Let's start with the table. It holds the effective hole mass and band gap of 13 crystals that contain hafnium, all computed with PBE in Quantum ESPRESSO 7.5. These calculations use structures that were relaxed with a different method, PBEsol.

```
crystal             hole mass (mₑ)  band gap (eV)
HfSiO4 (I4_1/amd)              2.4           5.61
Li8HfO6 (R-3)                  1.2           5.56
HfO2 (P4_2/mnm)                2.1           4.06
HfSi2GeO8 (Cmm2)               1.7           2.73
CaHfMoO6 (P312)                4.5           2.70
HfTiPb2O6 (R3m)                0.6           2.60
HfTiPb2O6 (P4mm)               0.5           2.50
HfTiPb2O6 (Fm-3m)              0.5           2.46
HfTiPb2O6 (I4mm)               0.5           2.30
ZrHfPb2O6 (P4mm)               0.6           2.25
Hf3Ge3N8 (C2)                  0.9           1.81
ZrHfSn2O6 (Fm-3m)              0.4           1.78
BaHfIn2O6 (P4/mmm)             0.7           1.06
```

If you sort by band gap, the effective hole mass tends to climb along with it. It is a tendency, not a strict rule. Not every pair fits. For HfTiPb2O6 (P4mm) the band gap is 2.50 eV and for Hf3Ge3N8 it is 1.81 eV, so HfTiPb2O6 (P4mm) is ahead there. Its effective hole mass, however, is smaller: 0.5 mₑ for HfTiPb2O6 (P4mm), 0.9 mₑ for Hf3Ge3N8. For the 5 crystals that contain lead, the effective hole mass averages 0.5 mₑ, compared with 1.7 mₑ for the remaining ones. For HfSi2GeO8 and CaHfMoO6 the band gap is almost equal, 2.73 eV versus 2.70 eV. The effective hole mass is not: 1.7 mₑ versus 4.5 mₑ. Of all the crystals here, CaHfMoO6 has the largest effective hole mass, at 4.5 mₑ, and ZrHfSn2O6 has the smallest, at 0.4 mₑ.